### Crystals that contain gallium: Young's modulus and elastic constant C44

Calculated values of the Young's modulus and elastic constant C44 are reported here for 9 crystals that contain gallium. All calculations used PBEsol as implemented in VASP 6.6.1.

\begin{tabular}{lrr}
\hline
crystal & Young's modulus (GPa) & C44 (GPa) \\
\hline
Ga2HgSe4 (I-4) & 51 & 30 \\
AlGaSe3 (R32) & 81 & 24 \\
Ga3As2N (P3m1) & 101 & 40 \\
Ga3In2P5 (R3m) & 106 & 36 \\
GaCoAgAu (P4mm) & 114 & 62 \\
AlGa3Ag4O8 (R-3m) & 142 & 17 \\
GaIn3N4 (P-43m) & 163 & 91 \\
Hf2Ga (I4/mcm) & 173 & 92 \\
GaW3C (Pm-3m) & 302 & 74 \\
\hline
\end{tabular}

The highest elastic constant C44 in the table belongs to Hf2Ga (92 GPa). The lowest belongs to AlGa3Ag4O8 (17 GPa). As a rule, though not without exception, the crystals with a higher Young's modulus also show a higher elastic constant C44. The tendency does not hold for AlGa3Ag4O8 and Ga3As2N. Although AlGa3Ag4O8 has a higher Young's modulus (142 GPa, against 101 GPa for Ga3As2N), its elastic constant C44 of 17 GPa is lower than the 40 GPa of Ga3As2N.